For 11 crystals of three elements, density and mean nearest-neighbour distance were calculated with r2SCAN in VASP 6.6.1 and are tabulated below. Mean atomic masses derive from the chemical formulas, not from the calculations.

| crystal | structure | density (g/cm³) | mean nearest-neighbour distance (Å) | mean atomic mass (u) |
|---|---|---|---|---|
| NbRhPb | half-Heusler | 10.95 | 2.71 | 134.3 |
| TiPbSe3 | P4mm | 5.73 | 2.53 | 98.4 |
| CsMgBr3 | P6_3/mmc | 3.98 | 2.90 | 79.4 |
| Cd4SeS3 | Cm | 4.93 | 2.56 | 78.1 |
| ZrTi3Ge2 | I4mm | 6.11 | 2.70 | 63.3 |
| AlIn3P4 | Pm | 4.24 | 2.46 | 61.9 |
| Zr3NbSi4 | Pmmm | 5.55 | 2.68 | 59.9 |
| MgReN2 | P6_3/mmc | 10.14 | 2.14 | 59.6 |
| ZrSnO4 | I4_1/a | 6.60 | 2.01 | 45.7 |
| Y2ScN3 | Immm | 5.38 | 2.35 | 44.1 |
| BaAl2C2 | P-3m1 | 4.69 | 2.28 | 43.1 |

Where the mean atomic mass is higher, the mean nearest-neighbour distance is usually larger too. Counter to this, the mean nearest-neighbour distance of TiPbSe3 (2.53 Å) is smaller than that of ZrTi3Ge2 (2.70 Å), although TiPbSe3 has the higher mean atomic mass (98.4 u against 63.3 u).